## Computed minimum optical phonon frequency and volume per atom for crystals that contain lead

Each row is one of 9 crystals that contain lead, and the columns give its minimum optical phonon frequency and volume per atom as calculated with CHGNet 0.3.0 using the chgnet package.

| crystal | structure | min. optical phonon at Γ (cm⁻¹) | volume per atom (Å³) |
|---|---|---|---|
| CsPbCl3 | cubic perovskite | −41 | 37.88 |
| Hg3WPb3Sb2O14 | P321 | −54 | 18.11 |
| LuNbPb2O6 | P4/mmm | −311 | 14.66 |
| LuTaPb2O6 | P4/mmm | −201 | 14.53 |
| SrFePbBiO6 | F-43m | −176 | 13.99 |
| LuVPb2O6 | P4/mmm | −304 | 13.94 |
| NbPbNO2 | P4/mmm | −398 | 13.84 |
| PbTiO3 | Amm2 | 41 | 13.04 |
| PbTiO3 | cubic perovskite | −226 | 12.56 |

Start with the extremes: the minimum optical phonon frequency is highest for PbTiO3 (Amm2), at 41 cm⁻¹, and lowest for NbPbNO2, at −398 cm⁻¹. The volume per atom does not follow the minimum optical phonon frequency in any clear way here. Compare LuVPb2O6 −304 cm⁻¹, LuNbPb2O6 −311 cm⁻¹, LuTaPb2O6 −201 cm⁻¹: one element moves down its group, yet the minimum optical phonon frequency changes direction along the way. Negative entries here are imaginary frequencies written as negative numbers. Each one shows that the structure is not stable in this form. Some of these crystals exist only on paper, and calculations like these do not show which of them can be made.